For 8 crystals that contain hafnium, the minimum direct gaps were calculated with HSE06@PBE using GPAW. The results are tabulated below. Structures used here came from an earlier relaxation with PBEsol. Mean atomic mass was not a result of the runs. It was worked out from each formula.

```
crystal            minimum direct gap (eV)  mean atomic mass (u)
Zr3HfO8 (Pm)                         6.322                 48.35
HfSiSnO6 (P2)                        5.254                 46.81
HfGeO4 (I-4m2)                       5.103                 52.52
Hf3SiO8 (Immm)                       4.624                 57.63
HfGe3O8 (Immm)                       3.377                 43.70
HfGe2N4 (P2_1/m)                     3.119                 54.25
LiHf2SbO6 (I-42m)                    2.756                 58.17
HfC (P3m1)                           1.427                 95.25
```

Of the crystals in the table, Zr3HfO8 had the largest minimum direct gap (6.322 eV) and HfC the smallest minimum direct gap (1.427 eV). A larger minimum direct gap tended to go with a lower mean atomic mass in this table. Against this tendency, the mean atomic mass of Zr3HfO8 (48.35 u) was higher than that of HfGe3O8 (43.70 u), even though Zr3HfO8 had the larger minimum direct gap (6.322 eV against 3.377 eV).